## A table of elastic constant C11, Debye temperature and bulk modulus for crystals of space group P3m1

We begin with a table of 15 crystals of space group P3m1. It shows the elastic constant C11, Debye temperature and bulk modulus of each crystal, calculated in the unnamed plane-wave code with PBEsol.

| crystal | C11 (GPa) | elastic Debye temperature (K) | bulk modulus (GPa) |
|---|---|---|---|
| Cd6TeSe5 | 66.4 | 163 | 49.3 |
| Cd4Te2SeS | 66.8 | 172 | 46.9 |
| Al2InBiAs2 | 76.9 | 207 | 50.4 |
| Zn2Cd2TeSe2S | 78.0 | 212 | 54.5 |
| RbGaSbH | 72.1 | 220 | 27.1 |
| HfWSi | 213.0 | 224 | 165.3 |
| GaIn5SbAs5 | 89.0 | 233 | 53.8 |
| Zn6TeSe5 | 99.8 | 260 | 61.5 |
| Si2Ge3Sn | 127.4 | 352 | 67.6 |
| Y3AlN4 | 177.1 | 353 | 119.8 |
| Al4SbAs2P | 121.8 | 365 | 68.9 |
| Rb2KTa3O9 | 281.0 | 385 | 157.1 |
| Nb2CoNi2Si4 | 242.3 | 421 | 177.6 |
| Si11Sn | 153.2 | 500 | 85.8 |
| TaNbMoP3 | 318.0 | 531 | 216.0 |

Of the crystals in the table, TaNbMoP3 has the highest bulk modulus, 216.0 GPa, and RbGaSbH has the lowest, 27.1 GPa. The table suggests a connection between bulk modulus and elastic constant C11. Crystals with a higher bulk modulus usually show a higher elastic constant C11 as well.

The trend does not hold for Cd6TeSe5 and RbGaSbH. Although the bulk modulus of Cd6TeSe5 is higher (49.3 GPa compared with 27.1 GPa), its elastic constant C11 of 66.4 GPa is lower than the 72.1 GPa of RbGaSbH. Of the crystals in the table, 4 contain selenium. Their mean bulk modulus is 53.0 GPa, whereas the remaining crystals have a mean of 108.1 GPa.